Calculated Young's modulus and longitudinal speed of sound for crystals of space group I-4

The Young's modulus and longitudinal speed of sound of 8 crystals of space group I-4 were calculated with PBEsol, using VASP, and are given in the table.

\begin{tabular}{lrr}
\hline
crystal & Young's modulus (GPa) & longitudinal speed of sound (km/s) \\
\hline
Cd5Te4Se & 38.41 & 3.28 \\
ZnIn2Se4 & 47.95 & 3.30 \\
In2CuAgTe4 & 46.16 & 3.41 \\
CaMgInAgSe4 & 24.29 & 3.61 \\
ZnGa2Se4 & 65.50 & 3.85 \\
GaIn4As5 & 74.15 & 4.17 \\
ZnAl2Se4 & 64.14 & 4.19 \\
MgCdSi2As4 & 77.00 & 4.91 \\
\hline
\end{tabular}

Young's modulus tends to be higher where longitudinal speed of sound is higher. Compare CaMgInAgSe4 and ZnIn2Se4. CaMgInAgSe4 has a higher longitudinal speed of sound (3.61 km/s vs 3.30 km/s), but its Young's modulus is lower: 24.29 GPa vs 47.95 GPa. For the 5 crystals that contain selenium, mean longitudinal speed of sound is 3.65 km/s. For all others it is 4.16 km/s.

Some of these crystals exist only on paper, and calculations of this kind do not show which ones can be made.